15 nitrogen vacancies, defect formation energy and density of states near the Fermi level. All values calculated with PBE in Quantum ESPRESSO 7.5.

\begin{tabular}{lrrrr}
\hline
crystal & crystal structure & defect & defect formation energy (eV) & DOS within 0.4 eV of the Fermi level (states/eV per atom) \\
\hline
In2SN & R-3m & N vacancy, cell of 27 atoms & -0.7 & 0.23 \\
TaNbN2 & Pm & N vacancy (site 3 of 6), cell of 23 atoms & 4.5 & 0.25 \\
Zr2Hf3N5 & R-3m & N vacancy (next to 6 Zr), cell of 29 atoms & 3.1 & 0.32 \\
ZrHf4N5 & R-3m & N vacancy (site 3 of 3), cell of 29 atoms & 3.1 & 0.32 \\
ScTiN2 & Pmmn & N vacancy (next to 2 Sc and 4 Ti), cell of 31 atoms & 3.1 & 0.33 \\
ZrTaCN & R3m & N vacancy, cell of 27 atoms & 2.2 & 0.34 \\
Hf3NbN4 & Pm-3m & N vacancy (next to 4 Hf and 2 Nb), cell of 31 atoms & 2.1 & 0.35 \\
TaW3N4 & Amm2 & N vacancy (next to 1 Ta and 5 W), cell of 23 atoms & 0.3 & 0.35 \\
Ta3CN2 & P-6m2 & N vacancy, cell of 23 atoms & 3.8 & 0.36 \\
Ti4NbN5 & C2/m & N vacancy (next to 2 Nb and 4 Ti), cell of 29 atoms & 2.1 & 0.45 \\
Ti3NbN4 & P4/mmm & N vacancy (next to 1 Nb and 5 Ti), cell of 31 atoms & 2.3 & 0.46 \\
ZrTiVN3 & P3m1 & N vacancy (next to 3 Ti and 3 V), cell of 23 atoms & 1.6 & 0.49 \\
TiMoN2 & P3m1 & N vacancy (site 2 of 4), cell of 31 atoms & 2.8 & 0.52 \\
Nb2N & P-31m & N vacancy (site 2 of 2), cell of 26 atoms & 3.8 & 0.52 \\
Zr3TiN2 & Amm2 & N vacancy (next to 2 Ti and 4 Zr), cell of 23 atoms & 4.0 & 0.66 \\
\hline
\end{tabular}

The data show no clear dependence of defect formation energy on density of states near the Fermi level. The highest defect formation energy belongs to the N vacancy in TaNbN2, at 4.5 eV. The lowest belongs to the N vacancy in In2SN, at -0.7 eV.

Charge state: neutral. Reference for atoms added or removed: the pure elements.